Calculated mean nearest-neighbour distance, minimum direct gap, effective hole mass and effective electron mass of crystals that contain oxygen

The table below gives the mean nearest-neighbour distance, minimum direct gap, effective hole mass and effective electron mass of 9 crystals that contain oxygen. All values were calculated with r2SCAN+D3(BJ) in the unnamed plane-wave code.

| crystal | mean nearest-neighbour distance (Å) | minimum direct gap (eV) | hole mass (mₑ) | electron mass (mₑ) |
|---|---|---|---|---|
| Y2ReO5 (P4/n) | 2.03 | 1.2 | 1.8 | 0.985 |
| Zn3GaInO6 (R3m) | 1.97 | 1.6 | 1.1 | 0.222 |
| Ca2TaSbO6 (I4/m) | 2.10 | 1.8 | 0.4 | 0.569 |
| CaBiAsO6 (P312) | 1.93 | 2.5 | 3.8 | 0.457 |
| LaLuO3 (P-6m2) | 2.29 | 2.5 | 1.8 | 0.531 |
| Ta3SbO10 (Pmm2) | 1.92 | 2.8 | 1.9 | 0.581 |
| CaCl2O4 (Ccce) | 1.70 | 3.0 | 3.1 | 0.751 |
| LaScAl2O6 (P-3m1) | 1.93 | 4.2 | 1.7 | 2.300 |
| H4CN2O (P-42_1m) | 1.07 | 5.6 | 4.8 | 0.761 |

As a rule, the minimum direct gap is smaller where the mean nearest-neighbour distance is larger, though the rule is not strict. One exception is LaLuO3. Its mean nearest-neighbour distance is larger than that of Zn3GaInO6 (2.29 Å against 1.97 Å), and still its minimum direct gap, at 2.5 eV, is larger than that of Zn3GaInO6, at 1.6 eV. The largest minimum direct gap in the table belongs to H4CN2O, at 5.6 eV. The smallest belongs to Y2ReO5, at 1.2 eV.